Calculated substitution energy, distance to the site's neighbours and change in volume per atom for point defects in crystals that contain manganese

This entry holds the substitution energy, distance to the site's neighbours and change in volume per atom of 16 point defects in crystals that contain manganese, as calculated with PET-OMat-S in UPET 0.3.1.

```
crystal    crystal structure                      defect  substitution energy (eV)  mean distance to neighbours (Å)  change in volume (%)
MnCN2                   R-3m  Ge-doped, cell of 32 atoms                       3.8                             1.77                   2.9
MnNi3             Cu3Au type   V-doped, cell of 32 atoms                      -0.5                             2.50                   0.0
KMn2As2               I4/mmm  Co-doped, cell of 25 atoms                      -0.2                             2.35                  -1.0
MnCd3Te4                Pmm2  Bi-doped, cell of 32 atoms                       1.6                             2.84                   0.2
MnRu2Sb              Heusler  Cr-doped, cell of 32 atoms                       0.5                             2.68                   0.0
Na2Mn2AsP               P4mm  Sb-doped, cell of 24 atoms                       1.3                             2.61                   5.2
MnPd               CsCl type  Cr-doped, cell of 32 atoms                       0.8                             2.73                   0.0
Mn2AlB2                 Cmmm  Ni-doped, cell of 25 atoms                       0.9                             2.17                   0.5
BaMn2As2              I4/mmm  Sr-doped, cell of 25 atoms                       0.1                             3.65                  -1.1
MnBe2Co              Heusler  Ni-doped, cell of 32 atoms                      -0.1                             2.30                   0.1
Mn2HgSn                 Pmmm  Zn-doped, cell of 32 atoms                      -0.3                             2.85                  -1.9
MnRhSb          half-Heusler  In-doped, cell of 24 atoms                       0.8                             2.69                   0.5
Ta2V3Mn                 R-3m  Nb-doped, cell of 24 atoms                       0.7                             2.57                   1.6
MnAlFe2              Heusler  Co-doped, cell of 32 atoms                      -0.2                             2.46                   0.0
MnAl12                  Im-3  Fe-doped, cell of 52 atoms                       0.2                             2.67                  -0.2
MnZn               CsCl type  Au-doped, cell of 32 atoms                       0.0                             2.70                   2.2
```

The largest change in volume per atom in the table belongs to Sb-doped Na2Mn2AsP (5.2 %), the smallest to Zn-doped Mn2HgSn (-1.9 %). Crystals with a larger change in volume per atom tend to have a higher substitution energy as well, though not in every case. Au-doped MnZn and Cr-doped MnPd go against this tendency. Au-doped MnZn has the larger change in volume per atom (2.2 % against 0.0 %), yet its substitution energy is lower (0.0 eV against 0.8 eV).